# Crystals that contain lead: volume per atom, minimum direct gap, effective hole mass and effective electron mass

This section collects volume per atom, minimum direct gap, effective hole mass and effective electron mass for 6 crystals that contain lead. The values are results of PBEsol calculations carried out with VASP 6.6.1.

```
crystal,structure,volume per atom (Å³),minimum direct gap (eV),hole mass (mₑ),electron mass (mₑ)
Cs2Pb2I3Br3,Pmm2,44.803,1.36,0.1,0.353
ZnPb4SeS4,Cm,25.636,1.09,0.5,0.322
Sn2Pb4Bi2O13,Imm2,15.066,1.37,1.7,0.459
Ca2PbO4,I4/mmm,15.070,1.87,1.3,0.422
PbTiO3,Amm2,12.348,2.27,0.4,0.809
Cs4CaPb3Br12,Im-3m,39.502,2.27,0.3,0.273
```

There is a general tendency for the volume per atom to be smaller in crystals whose effective electron mass is larger. An exception is found in Cs2Pb2I3Br3 and ZnPb4SeS4. The effective electron mass is 0.353 mₑ for Cs2Pb2I3Br3 and 0.322 mₑ for ZnPb4SeS4, so Cs2Pb2I3Br3 has the larger effective electron mass, while its volume per atom, 44.803 Å³, is larger than that of ZnPb4SeS4, 25.636 Å³.